In GPAW 26.7.0, with revPBE, the band gap, density and mean nearest-neighbour distance were calculated for 7 crystals of space group Fd-3m, and the table reports the results. The mean atomic mass is not a calculated result but follows from the formula.

\begin{tabular}{lrrrr}
\hline
crystal & band gap (eV) & density (g/cm³) & mean atomic mass (u) & mean nearest-neighbour distance (Å) \\
\hline
GeO2 & 2.10 & 2.62 & 35 & 1.752 \\
Si3N4 & 3.29 & 3.86 & 20 & 1.829 \\
SnO2 & 1.42 & 2.81 & 50 & 1.933 \\
Ge3N4 & 1.72 & 6.23 & 39 & 1.958 \\
Zr3N4 & 0.65 & 5.66 & 47 & 2.144 \\
Sn3N4 & 0.19 & 7.13 & 59 & 2.151 \\
LiAl & 0.00 & 1.71 & 17 & 2.777 \\
\hline
\end{tabular}

The band gap ranges from 0.00 eV for LiAl to 3.29 eV for Si3N4. Crystals with a larger mean nearest-neighbour distance mostly have a smaller band gap. With a mean nearest-neighbour distance of 1.829 Å, Si3N4 exceeds GeO2 (1.752 Å) in this respect, yet the band gap of Si3N4, 3.29 eV, is larger than that of GeO2, 2.10 eV. Down one group of the periodic table, the series Si3N4 3.29 eV, Ge3N4 1.72 eV, Sn3N4 0.19 eV shows a band gap that decreases at each step. Measured band gaps are usually larger than those calculated with revPBE.